### Table of formation energy and maximum zone-centre phonon frequency without LO shift, crystals of three elements

The table lists formation energy and maximum zone-centre phonon frequency without LO shift for 7 crystals of three elements. All values were calculated with PBEsol in VASP.

```
crystal  structure  formation energy (eV/atom)  max. phonon at Γ, no LO shift (cm⁻¹)
ZnAlGa        P4mm                        0.08                                 255.8
TiAlPt    P6_3/mmc                       −0.93                                 342.5
FeNi2Pd     I4/mmm                       −0.03                                 257.2
YScN2     I4_1/amd                       −1.93                                 481.1
Pb2SeS        Pmmn                       −0.54                                 187.7
Li2InIr      F-43m                       −0.26                                 391.1
In2CdO4     spinel                       −1.53                                 584.3
```

A higher formation energy mostly goes with a lower maximum zone-centre phonon frequency without LO shift. FeNi2Pd does not follow this. Its formation energy is higher than that of Pb2SeS, −0.03 eV/atom against −0.54 eV/atom. Yet its maximum zone-centre phonon frequency without LO shift is higher: 257.2 cm⁻¹ against 187.7 cm⁻¹. The formation energy is highest for ZnAlGa (0.08 eV/atom) and lowest for YScN2 (−1.93 eV/atom).